Results for arsenic-doped crystals: change in volume per atom, substitution energy and distance to the site's neighbours

Calculations with r2SCAN in the unnamed plane-wave code give the change in volume per atom, substitution energy and distance to the site's neighbours listed below for 13 arsenic-doped crystals.

```
crystal     crystal structure                                                              defect  change in volume (%)  substitution energy (eV)  mean distance to neighbours (Å)
MgCdPI                   P3m1  As-doped, −1% biaxial strain in the (0001) plane, cell of 36 atoms                  0.29                      0.02                             2.54
Sc4C3                   I-43d                                          As-doped, cell of 28 atoms                  4.84                      0.06                             2.52
Ge3Sn                     R3m                                          As-doped, cell of 28 atoms                  0.95                      0.20                             2.62
BaPtP                   P2_13                                          As-doped, cell of 48 atoms                  0.61                      0.24                             2.51
Si11Pb                   P3m1                                          As-doped, cell of 48 atoms                  0.17                      0.46                             2.46
Bi3SbSe3               P2_1/m                                          As-doped, cell of 28 atoms                  2.18                      0.66                             2.95
Co3NiSi8                 Pmmm                                          As-doped, cell of 24 atoms                  0.98                      0.86                             2.31
Ga2Ag2Te3S                 C2                                          As-doped, cell of 32 atoms                 -1.62                      0.98                             2.52
CdGeP2                  I-42d                                          As-doped, cell of 32 atoms                  0.94                      1.51                             2.42
Zn3Ga2Se6                  R3                                          As-doped, cell of 33 atoms                 -0.38                      1.92                             2.41
ZnCdSeS                  Pmm2                                          As-doped, cell of 32 atoms                  0.70                      2.47                             2.49
MnCN2                    R-3m                                          As-doped, cell of 32 atoms                  5.35                      3.42                             1.72
MgO                 rock salt                                          As-doped, cell of 54 atoms                  2.29                      9.04                             2.26
```

The largest distance to the site's neighbours in the table belongs to As-doped Bi3SbSe3, at 2.95 Å, and the smallest to As-doped MnCN2, at 1.72 Å. On the whole, a higher substitution energy goes together with a smaller distance to the site's neighbours in this table.

One exception concerns As-doped ZnCdSeS and As-doped Co3NiSi8. The substitution energy is higher for As-doped ZnCdSeS (2.47 eV) than for As-doped Co3NiSi8 (0.86 eV), while the distance to the site's neighbours of As-doped ZnCdSeS, at 2.49 Å, is larger than that of As-doped Co3NiSi8, at 2.31 Å. Similarly, As-doped Bi3SbSe3 and As-doped Sc4C3 do not conform. The substitution energy of As-doped Bi3SbSe3, 0.66 eV, is higher than the 0.06 eV of As-doped Sc4C3. Even so, the distance to the site's neighbours of As-doped Bi3SbSe3 (2.95 Å) is larger than that of As-doped Sc4C3 (2.52 Å). The energies listed are those of neutral defects, with the pure elements as the reservoir for exchanged atoms.